Crystals that contain germanium: mean nearest-neighbour distance, maximum zone-centre phonon frequency without LO shift and minimum optical phonon frequency

The table lists mean nearest-neighbour distance, maximum zone-centre phonon frequency without LO shift and minimum optical phonon frequency for 19 crystals that contain germanium, calculated with MACE-MPA-0 in MACE.

| crystal | structure | mean nearest-neighbour distance (Å) | max. phonon at Γ, no LO shift (cm⁻¹) | min. optical phonon at Γ (cm⁻¹) |
|---|---|---|---|---|
| CdGeTeSe | R3m | 2.814 | 156.09 | 36.9 |
| GeSn2Pb3 | Imm2 | 2.814 | 149.41 | 25.1 |
| SiGeSn2 | P-4m2 | 2.614 | 295.06 | 66.6 |
| W2Mo2Si7Ge | Pm | 2.601 | 390.91 | 123.0 |
| Ti3WSi2Ge2 | Pmmm | 2.587 | 327.99 | -72.7 |
| PtRu3Si3Ge | Pm | 2.446 | 372.10 | 85.2 |
| TiNiSiGe | Pm | 2.419 | 311.99 | 71.7 |
| Cr3Ge | Pm-3n | 2.361 | 292.07 | 147.7 |
| Ni2SiGe | Pmn2_1 | 2.316 | 354.77 | 119.0 |
| GePb3O4 | I4mm | 2.189 | 460.14 | 48.6 |
| MgGe2B2 | Pnnm | 2.155 | 603.76 | 69.9 |
| HfNbGeO6 | Imm2 | 2.132 | 625.90 | -221.0 |
| TiGe2SnO6 | Fm-3m | 2.122 | 845.34 | -254.2 |
| Ba2SiGeO6 | Fm-3m | 2.079 | 611.30 | -200.5 |
| CaGeCO | P3m1 | 2.045 | 813.60 | -53.2 |
| MgZn2GeO4 | Ima2 | 2.006 | 522.95 | -227.3 |
| ZrGe3O8 | P2/m | 1.935 | 751.03 | 124.6 |
| Ca2GeO4 | P2_1/c | 1.935 | 734.67 | 59.6 |
| Ge3Se2O4 | C2 | 1.905 | 855.40 | -81.1 |

As a tendency, maximum zone-centre phonon frequency without LO shift is lower in crystals whose mean nearest-neighbour distance is larger. Against the tendency: mean nearest-neighbour distance 2.601 Å for W2Mo2Si7Ge and 2.361 Å for Cr3Ge, maximum zone-centre phonon frequency without LO shift 390.91 cm⁻¹ and 292.07 cm⁻¹. The maximum zone-centre phonon frequency without LO shift of W2Mo2Si7Ge is thus higher despite its larger mean nearest-neighbour distance.

Ge3Se2O4 has the highest maximum zone-centre phonon frequency without LO shift in the table (855.40 cm⁻¹), GeSn2Pb3 the lowest (149.41 cm⁻¹). The 9 crystals that contain oxygen have a mean maximum zone-centre phonon frequency without LO shift of 691.15 cm⁻¹, the others one of 325.42 cm⁻¹. Imaginary phonon frequencies appear in the table with a minus sign. A structure with such a frequency is not stable in the form computed.